Density, maximum zone-centre phonon frequency without LO shift and mean nearest-neighbour distance of crystals that contain silicon

For 11 crystals that contain silicon, the table gives density, maximum zone-centre phonon frequency without LO shift and mean nearest-neighbour distance. The values come from Tersoff calculations that I run in LAMMPS. The column with the mean atomic mass needs no calculation beyond the formula.

\begin{tabular}{lrrrrr}
\hline
crystal & structure & density (g/cm³) & mean atomic mass (u) & max. phonon at Γ, no LO shift (cm⁻¹) & mean nearest-neighbour distance (Å) \\
\hline
Si5Ge3 & Cmm2 & 3.55 & 44.79 & 515.0 & 2.374 \\
SiGe9 & R3m & 5.07 & 68.18 & 423.9 & 2.433 \\
Si5Ge & P3m1 & 2.89 & 35.51 & 524.8 & 2.359 \\
Si3Ge & Imm2 & 3.16 & 39.22 & 523.3 & 2.363 \\
Si3Ge & P3m1 & 3.16 & 39.22 & 517.7 & 2.364 \\
Si5Ge & Pmma & 2.89 & 35.51 & 531.0 & 2.359 \\
Si5Ge7 & Cm & 4.18 & 54.07 & 504.4 & 2.394 \\
SiGe5 & Imm2 & 4.89 & 65.21 & 427.1 & 2.418 \\
Si5Ge3 & P3m1 & 3.55 & 44.79 & 510.9 & 2.380 \\
SiGe & Pmma & 3.93 & 50.36 & 511.1 & 2.382 \\
SiGe3 & P-3m1 & 4.66 & 61.49 & 428.8 & 2.412 \\
\hline
\end{tabular}

The density and the mean nearest-neighbour distance mostly go together. A higher density usually comes with a larger mean nearest-neighbour distance.